For 9 crystals that contain manganese we have calculated the net spin moment per atom and formation energy with PBEsol, using GPAW, and the results are collected in the following table. The mean atomic mass in the table is not a result of the calculations. It follows directly from the formula.

<table>
<tr><th>crystal</th><th>net moment per atom (μB)</th><th>formation energy (eV/atom)</th><th>mean atomic mass (u)</th></tr>
<tr><td>Y2MnNiPb2 (P-4m2)</td><td>0.716</td><td>-0.2985</td><td>117.64</td></tr>
<tr><td>MnAlCdCu (P4mm)</td><td>0.645</td><td>-0.0280</td><td>64.47</td></tr>
<tr><td>Ti2MnNiO6 (R3)</td><td>0.699</td><td>-2.2210</td><td>30.54</td></tr>
<tr><td>MnAl2Pt4Ru (R-3m)</td><td>0.441</td><td>-0.4209</td><td>123.79</td></tr>
<tr><td>MnCoSb (half-Heusler)</td><td>1.070</td><td>0.3741</td><td>78.54</td></tr>
<tr><td>NaMnCl3 (R-3)</td><td>1.000</td><td>-1.3593</td><td>36.86</td></tr>
<tr><td>MnTeO (I-4m2)</td><td>0.000</td><td>-0.7922</td><td>66.18</td></tr>
<tr><td>MnTeS (Pca2_1)</td><td>0.351</td><td>-0.3062</td><td>71.53</td></tr>
<tr><td>MnFeNi2 (P4/mmm)</td><td>0.000</td><td>-0.0348</td><td>57.04</td></tr>
</table>

In this set of crystals, knowing the formation energy tells us little about the net spin moment per atom. The two show no clear connection. These calculations do not tell us whether every crystal listed can be made. Some of them have so far existed only on paper.